For 9 crystals that contain oxygen, the maximum zone-centre phonon frequency without LO shift and density were computed with PET-MAD-S 1.6. The program used was UPET 0.3.1. The table summarises the results. We should point out that the mean atomic mass is simply obtained from the formula and was not calculated.

```json
[
  {"crystal": "TiWO5", "structure": "I4mm", "mean atomic mass (u)": 45, "max. phonon at Γ, no LO shift (cm⁻¹)": 1023.4, "density (g/cm³)": 4.296},
  {"crystal": "TaNbO5", "structure": "I4mm", "mean atomic mass (u)": 51, "max. phonon at Γ, no LO shift (cm⁻¹)": 1035.2, "density (g/cm³)": 4.476},
  {"crystal": "VWO5", "structure": "I4mm", "mean atomic mass (u)": 45, "max. phonon at Γ, no LO shift (cm⁻¹)": 984.2, "density (g/cm³)": 4.534},
  {"crystal": "ZnAlGaO4", "structure": "R3m", "mean atomic mass (u)": 32, "max. phonon at Γ, no LO shift (cm⁻¹)": 749.7, "density (g/cm³)": 5.214},
  {"crystal": "WMoO6", "structure": "P42_12", "mean atomic mass (u)": 47, "max. phonon at Γ, no LO shift (cm⁻¹)": 1028.6, "density (g/cm³)": 5.712},
  {"crystal": "ZrHfO4", "structure": "P2/c", "mean atomic mass (u)": 56, "max. phonon at Γ, no LO shift (cm⁻¹)": 783.3, "density (g/cm³)": 6.497},
  {"crystal": "La2O3", "structure": "P-3m1", "mean atomic mass (u)": 65, "max. phonon at Γ, no LO shift (cm⁻¹)": 444.3, "density (g/cm³)": 6.640},
  {"crystal": "GaInCdO4", "structure": "R3m", "mean atomic mass (u)": 52, "max. phonon at Γ, no LO shift (cm⁻¹)": 623.4, "density (g/cm³)": 6.730},
  {"crystal": "GaInO3", "structure": "R3c", "mean atomic mass (u)": 47, "max. phonon at Γ, no LO shift (cm⁻¹)": 656.7, "density (g/cm³)": 7.028}
]
```

The table suggests an inverse connection between density and maximum zone-centre phonon frequency without LO shift. Crystals with a higher density usually show a lower maximum zone-centre phonon frequency without LO shift. The trend does not hold for WMoO6 and VWO5. Although the density of WMoO6 is higher (5.712 g/cm³ compared with 4.534 g/cm³), its maximum zone-centre phonon frequency without LO shift of 1028.6 cm⁻¹ is higher than the 984.2 cm⁻¹ of VWO5. It is useful to divide the table into two groups. For the 3 crystals that contain tungsten, the mean maximum zone-centre phonon frequency without LO shift is 1012.1 cm⁻¹. For the other crystals it is 715.4 cm⁻¹.